The table below lists the formation energy and density of states at the Fermi level of 8 crystals of space group P-3m1, which I calculated with PBEsol in GPAW. The mean atomic mass is taken from the formula, so it is not a calculated result like the rest of the table.

```
crystal   formation energy (eV/atom)  mean atomic mass (u)  DOS at the Fermi level (states/eV per atom)
TiCrSe2                       −0.714                    64                                        0.846
YTi2Si2                       −0.432                    48                                        0.763
Ti4Al2CN                      −1.013                    34                                        0.497
YZn2Si2                       −0.312                    55                                        0.376
YCd2Si2                       −0.229                    74                                        0.351
YAl2Si2                       −0.409                    40                                        0.319
YSc2N3                        −1.963                    37                                        0.021
SrCd2Sb2                      −0.502                   111                                        0.017
```

I can make out no clear relation between density of states at the Fermi level and mean atomic mass in this table. If we sort the table by density of states at the Fermi level, SrCd2Sb2 comes at one end with 0.017 states/eV per atom and TiCrSe2 at the other with 0.846 states/eV per atom. The 3 crystals that contain titanium have a mean density of states at the Fermi level of 0.702 states/eV per atom, the others one of 0.217 states/eV per atom.